Calculated band gap and mean nearest-neighbour distance of crystals of space group C2/m that contain oxygen

The table below gives the band gap and mean nearest-neighbour distance of 9 crystals of space group C2/m that contain oxygen. All values were calculated with LAK in VASP.

```
crystal    band gap (eV)  mean nearest-neighbour distance (Å)
ZnSn2O3             1.59                               2.1241
Ca2BiSbO6           3.06                               2.1006
Zr2HfTiO8           2.97                               2.0325
WPb2O5              3.36                               1.9954
MoPb2O5             3.14                               1.9833
Sc2Sn2O7            3.56                               1.9813
NbAlO4              4.18                               1.8621
HfSi3O8             4.30                               1.8096
Si3SnO8             4.50                               1.8068
```

No crystal in the table exceeds the band gap of Si3SnO8, which is 4.50 eV, and none falls below that of ZnSn2O3, which is 1.59 eV. On the whole, a larger mean nearest-neighbour distance goes together with a smaller band gap in this table. One exception is Ca2BiSbO6. Its mean nearest-neighbour distance is larger than that of Zr2HfTiO8 (2.1006 Å against 2.0325 Å), and still its band gap, at 3.06 eV, is larger than that of Zr2HfTiO8, at 2.97 eV.